Calculated volume per atom, formation energy and density of crystals that contain scandium

For 9 crystals that contain scandium, volume per atom, formation energy and density were calculated with PBE+D3(BJ) using VASP 6.6.1. The results are given below. The mean atomic mass is not a calculated result. It follows from the chemical formula. Some of these crystals exist only on paper, and calculations of this kind cannot show whether all of them can be made.

\begin{tabular}{lrrrr}
\hline
crystal & mean atomic mass (u) & volume per atom (Å³) & formation energy (eV/atom) & density (g/cm³) \\
\hline
ScSbTe2Se2 (P-6m2) & 96.64 & 26.7 & -0.55 & 6.012 \\
ScPTe2Se2 (P-6m2) & 81.51 & 23.7 & -0.44 & 5.709 \\
Sc2Bi2As3Br3 (C2/m) & 97.23 & 27.2 & -0.90 & 5.931 \\
ScB3N4 (P-6m2) & 16.68 & 10.7 & 0.19 & 2.585 \\
Sc2Sb2Te5Se (R3m) & 105.04 & 28.8 & -0.72 & 6.054 \\
ScTaCl8 (P2) & 50.95 & 26.4 & -1.71 & 3.203 \\
ScAu2AsP2 (P-6m2) & 95.96 & 21.6 & -0.14 & 7.392 \\
ScAsTe2Se2 (P-6m2) & 88.84 & 24.9 & -0.50 & 5.934 \\
ScB2As3 (P-6m2) & 48.56 & 16.3 & 0.11 & 4.947 \\
\hline
\end{tabular}

The data show a tendency for volume per atom to decrease as formation energy increases: entries with a higher formation energy mostly have a smaller volume per atom. Compared with ScTaCl8, Sc2Sb2Te5Se has a higher formation energy (−0.72 eV/atom against −1.71 eV/atom) but a larger volume per atom (28.8 Å³ against 26.4 Å³), contrary to the tendency. Of all entries, ScB3N4 shows the highest formation energy (0.19 eV/atom) and ScTaCl8 the lowest (−1.71 eV/atom). The formation energy decreases steadily through the series ScPTe2Se2 −0.44 eV/atom, ScAsTe2Se2 −0.50 eV/atom, ScSbTe2Se2 −0.55 eV/atom, in which one element is replaced by the next heavier member of its group.